# Table of maximum zone-centre phonon frequency without LO shift, density of states near the Fermi level and elastic constant C44 for crystals of three elements

The following table contains calculated maximum zone-centre phonon frequency without LO shift, density of states near the Fermi level and elastic constant C44 for 14 crystals of three elements. The calculations were done with PBEsol in Quantum ESPRESSO.

| crystal | structure | max. phonon at Γ, no LO shift (cm⁻¹) | DOS within 0.2 eV of the Fermi level (states/eV per atom) | C44 (GPa) |
|---|---|---|---|---|
| Ti3InGe | Pm-3m | 479.37 | 1.00 | 16 |
| Ta3AlC | Pm-3m | 717.74 | 1.32 | 12 |
| HfMoSi | P3m1 | 428.56 | 0.52 | 80 |
| MgScAu2 | Heusler | 252.27 | 0.51 | 56 |
| AlRu2Mo | Heusler | 317.64 | 0.91 | 118 |
| Ga2CuIr | Heusler | 187.67 | 0.40 | 56 |
| YRu2P2 | I4/mmm | 435.96 | 0.37 | 93 |
| WSi2C3 | I-4m2 | 786.91 | 0.54 | 86 |
| YSc2N3 | P-3m1 | 613.40 | 0.03 | 148 |
| NaAg2Sb | Heusler | 195.38 | 0.14 | 40 |
| LiAg2Ge | Heusler | 327.06 | 0.24 | 55 |
| TiMoN | P3m1 | 601.97 | 0.40 | 106 |
| YInAu2 | Heusler | 152.82 | 0.41 | 39 |
| NbAlRu2 | P4/mmm | 374.06 | 0.30 | 108 |

The maximum zone-centre phonon frequency without LO shift and the density of states near the Fermi level do not appear to be related in any clear way here. Of the crystals in the table, WSi2C3 has the highest maximum zone-centre phonon frequency without LO shift (786.91 cm⁻¹) and YInAu2 the lowest (152.82 cm⁻¹).